Here are the calculated maximum zone-centre phonon frequency without LO shift and density of states near the Fermi level for 20 crystals that contain antimony, obtained with PBEsol in SIESTA 5.4.2.

| crystal | max. phonon at Γ, no LO shift (cm⁻¹) | DOS within 0.2 eV of the Fermi level (states/eV per atom) |
|---|---|---|
| GaIn2SbAs2 (P3m1) | 247 | 0.1 |
| CuSnSb2 (R3m) | 211 | 0.4 |
| In2SbP (C222) | 215 | 0.4 |
| CrSb (NiAs type) | 279 | 0.5 |
| InSb (CsCl type) | 80 | 0.6 |
| CaZn2BiSb (Pmmm) | 269 | 0.4 |
| In4Sb3N (P-43m) | 393 | 0.4 |
| MgCuSb (half-Heusler) | 226 | 0.1 |
| InBSb2 (C222) | 452 | 0.5 |
| GaSb (P4/mmm) | 106 | 0.5 |
| SnSb (rock salt) | 83 | 0.4 |
| CaZn2SbN (Pmmm) | 384 | 0.3 |
| Tl4Bi3Sb (I4/mmm) | 84 | 0.5 |
| PdSb4 (Ccce) | 128 | 0.6 |
| NaSb (Fd-3m) | 169 | 0.6 |
| Au3Sn2Sb4 (P-3m1) | 131 | 0.4 |
| CoSnSb2 (R3m) | 258 | 0.9 |
| GaInSbAs (R3m) | 243 | 0.1 |
| GaInSb2 (C222) | 154 | 0.4 |
| TiSb (NiAs type) | 248 | 0.9 |

The maximum zone-centre phonon frequency without LO shift is highest for InBSb2 (452 cm⁻¹) and lowest for InSb (80 cm⁻¹). Sorting by density of states near the Fermi level does not sort the maximum zone-centre phonon frequency without LO shift in any recognizable way.

Some of these crystals exist only on paper, and calculations like these do not tell whether all of them can be made.